The table below lists the minimum direct gap, density and mean nearest-neighbour distance of 11 crystals of space group R3, which I calculated with PBE in GPAW 26.7.0.

```
crystal,minimum direct gap (eV),density (g/cm³),mean nearest-neighbour distance (Å)
Li2NbPS6,1.1,2.44,2.182
NaLiTaNbS6,1.0,3.96,2.391
Y3AlO6,4.7,5.03,2.054
NbVAg2O6,1.7,6.25,1.924
Sc2AlGaO6,4.5,4.43,1.967
LuY3O6,4.5,6.16,2.224
Al8AsP7,0.9,2.71,2.349
ZnCdSi2O6,2.9,5.14,1.859
Al3BiO6,2.8,6.19,1.943
HfZn2GeO6,2.8,7.28,1.959
Si3Ge,0.6,3.07,2.380
```

Sorting the table by density puts most crystals in roughly the reverse order by mean nearest-neighbour distance, so a higher density usually means a smaller mean nearest-neighbour distance. Not every crystal fits. Compared with Li2NbPS6, NaLiTaNbS6 has a higher density (3.96 g/cm³ versus 2.44 g/cm³) but a larger mean nearest-neighbour distance (2.391 Å versus 2.182 Å). LuY3O6 and Sc2AlGaO6 do not follow the tendency either. With 6.16 g/cm³ against 4.43 g/cm³, LuY3O6 has the higher density, but its mean nearest-neighbour distance is larger, at 2.224 Å compared with 1.967 Å for Sc2AlGaO6. Mean density: 5.78 g/cm³ for the 7 crystals that contain oxygen, 3.04 g/cm³ for the others.